Below are the formation energy, mean nearest-neighbour distance, density and band gap of 13 crystals of four elements. They were calculated, not measured. The method was rSCAN, and the program was GPAW 26.7.0.

| crystal | formation energy (eV/atom) | mean nearest-neighbour distance (Å) | density (g/cm³) | band gap (eV) |
|---|---|---|---|---|
| ZrAl2PbO6 (I-42m) | −2.8069 | 1.9942 | 7.20 | 2.21 |
| Ba2ScTaO6 (Fm-3m) | −3.4868 | 2.1946 | 7.09 | 3.58 |
| LaYGa2O6 (R32) | −2.9519 | 2.0444 | 6.68 | 4.39 |
| Ba2Cu2AsP (P-6m2) | −0.8561 | 2.7654 | 5.75 | 0.00 |
| Si2GeSnO8 (Immm) | −2.2511 | 1.8231 | 5.64 | 3.36 |
| InBSbP (P3m1) | 0.0482 | 2.2057 | 5.33 | 0.44 |
| ScCuTeS (Pmm2) | −1.1102 | 2.4581 | 5.14 | 0.00 |
| GaBSbP (P3m1) | −0.0916 | 2.1575 | 5.02 | 0.86 |
| Mg2Cu2AsP (P-6m2) | −0.3983 | 2.4969 | 4.79 | 0.00 |
| AlGaSbAs (P3m1) | −0.3357 | 2.5214 | 4.67 | 0.00 |
| LaYBe3As4 (P-6m2) | −0.6956 | 2.3605 | 4.43 | 0.00 |
| ZnAl2SiAs4 (I-42m) | −0.4576 | 2.4009 | 4.18 | 1.62 |
| Al6SbAs2P3 (P3m1) | −0.5988 | 2.4177 | 3.22 | 0.67 |

In most pairs of crystals, the one with the larger band gap has the smaller mean nearest-neighbour distance. An exception appears with Ba2ScTaO6 and ZrAl2PbO6. With 3.58 eV, Ba2ScTaO6 has the larger band gap, while ZrAl2PbO6 has 2.21 eV. The mean nearest-neighbour distance of Ba2ScTaO6, 2.1946 Å, is larger than the 1.9942 Å of ZrAl2PbO6.